The lattice parameter a and maximum zone-centre phonon frequency without LO shift shown here for 6 crystals with the antifluorite structure come from PBEsol+D3(BJ) calculations run in SIESTA 5.4.2.

| crystal | a (Å) | max. phonon at Γ, no LO shift (cm⁻¹) |
|---|---|---|
| Li2O | 4.549 | 579 |
| Li2S | 5.598 | 433 |
| Ag2S | 6.041 | 115 |
| Mg2Si | 6.285 | 304 |
| Na2S | 6.411 | 229 |
| K2S | 7.215 | 190 |

With 7.215 Å, K2S has the largest lattice parameter a listed, while Li2O has the smallest at 4.549 Å. Where the maximum zone-centre phonon frequency without LO shift is higher, the lattice parameter a tends to be smaller.

Against the tendency, Na2S has a higher maximum zone-centre phonon frequency without LO shift than Ag2S (229 cm⁻¹ against 115 cm⁻¹) and still a lattice parameter a that is larger, 6.411 Å against 6.041 Å. Down the group, with all else equal, the lattice parameter a rises step by step: Li2S 5.598 Å, Na2S 6.411 Å, K2S 7.215 Å.